### Crystals of space group P4/mmm: degree of spin polarisation near the Fermi level and density of states near the Fermi level

Below are degree of spin polarisation near the Fermi level and density of states near the Fermi level of 17 crystals of space group P4/mmm. All values were calculated with r2SCAN using the unnamed code. All geometries come from a prior relaxation with PBE.

| crystal | degree of spin polarisation (%) | DOS within 0.2 eV of the Fermi level (states/eV per atom) |
|---|---|---|
| CsLiCoF4 | 100.0 | 0.642 |
| YTiAl2O6 | 100.0 | 0.131 |
| CsLiCuF4 | 100.0 | 0.100 |
| Sr2RuSnO6 | 90.2 | 0.198 |
| RuSnPb2O6 | 89.3 | 0.216 |
| HfRuPb2O6 | 87.6 | 0.233 |
| Mn3Co2Ni | 83.3 | 0.586 |
| Fe7CoN2 | 74.3 | 0.678 |
| MnNi3 | 66.6 | 0.917 |
| Zn2Fe6BN | 64.6 | 0.667 |
| BaHfFe2O6 | 61.6 | 0.435 |
| Ba2MoGeO6 | 55.1 | 0.181 |
| Al2CoRh | 48.5 | 0.269 |
| La2AlFeO6 | 43.0 | 0.098 |
| Fe2CoPd | 40.9 | 0.398 |
| FeMo | 37.6 | 0.654 |
| Mn2ZnPd | 30.4 | 0.442 |

MnNi3 has the highest density of states near the Fermi level in the table, 0.917 states/eV per atom, and La2AlFeO6 the lowest, 0.098 states/eV per atom. Degree of spin polarisation near the Fermi level and density of states near the Fermi level look unrelated across these entries. Averaged over the 7 crystals that contain oxygen, the density of states near the Fermi level is 0.213 states/eV per atom. The remaining entries average 0.535 states/eV per atom.